### Density and formation energy for crystals of space group Cmmm

Calculations with PBEsol in GPAW gave the density and formation energy shown here. The set covers 13 crystals of space group Cmmm.

| crystal | density (g/cm³) | formation energy (eV/atom) |
|---|---|---|
| CuIr | 16.1 | 0.2231 |
| Al3Pd5 | 9.0 | −0.8026 |
| AlCuF4 | 3.8 | −2.5094 |
| NbMo5 | 10.1 | −0.0382 |
| SrNi2O3 | 5.5 | −1.4395 |
| InCuF4 | 5.1 | −1.8941 |
| GaCuF4 | 4.6 | −1.9606 |
| SrCo2O3 | 5.5 | −1.4267 |
| WTeO6 | 5.8 | −1.5446 |
| Cu3Ir | 13.0 | 0.0894 |
| Co3Si2Ge | 7.7 | −0.3502 |
| In3CoNi2 | 8.6 | −0.1391 |
| Au7Pd | 18.2 | −0.0326 |

The density spans from 3.8 g/cm³ for AlCuF4 to 18.2 g/cm³ for Au7Pd. In most cases, where the formation energy is higher, the density is higher. The trend fails for SrCo2O3 against WTeO6. Formation energy: −1.4267 eV/atom and −1.5446 eV/atom. Density: 5.5 g/cm³ and 5.8 g/cm³. The density of SrCo2O3 is lower despite the higher formation energy. AlCuF4 3.8 g/cm³, GaCuF4 4.6 g/cm³, InCuF4 5.1 g/cm³. Here one element moves down its group, and the density rises each time. The 3 crystals that contain fluorine have a mean density of 4.5 g/cm³. The rest average 9.9 g/cm³.